# Electron affinity, minimum direct gap and ionisation energy of films with (010) faces that contain oxygen

The table lists the electron affinity, minimum direct gap and ionisation energy of 9 films with (010) faces that contain oxygen, calculated with LDA in CP2K. The calculations used structures previously relaxed with PBE.

| crystal | crystal structure | film | electron affinity (eV) | minimum direct gap (eV) | ionisation energy (eV) |
|---|---|---|---|---|---|
| ZrO2(010) | P2_1/c | 10.5 Å | 1.9 | 2.2 | 4.007 |
| AlIn2Cu3O6(010) | C2/m | 9.6 Å | 4.4 | 0.2 | 4.655 |
| MgZnO2(010) | C2/m | 6.1 Å | 4.4 | 0.9 | 5.275 |
| ScHO2(010) | Pnma | 4.9 Å | 2.2 | 3.4 | 5.587 |
| MgCd3O4(010) | Cm | 5.3 Å | 4.9 | 1.1 | 6.027 |
| LaBO3(010) | P2_1/m | 5.1 Å | 3.2 | 3.6 | 6.736 |
| SiO2(010) | Cc | 13.2 Å | 5.2 | 1.6 | 6.826 |
| Ag2O3(010) | Fdd2 | 13.0 Å | 6.9 | 0.3 | 7.083 |
| SnSiO4(010) | Cmmm | 6.5 Å | 6.6 | 1.4 | 8.030 |

For the majority of entries, a higher ionisation energy is accompanied by a larger electron affinity. ScHO2(010) and AlIn2Cu3O6(010) run counter to this trend. The ionisation energy is 5.587 eV for ScHO2(010) and 4.655 eV for AlIn2Cu3O6(010), whereas the electron affinity is 2.2 eV and 4.4 eV, so that the electron affinity of ScHO2(010) is smaller despite its higher ionisation energy. Among the entries, the largest electron affinity belongs to Ag2O3(010), at 6.9 eV, and the smallest to ZrO2(010), at 1.9 eV.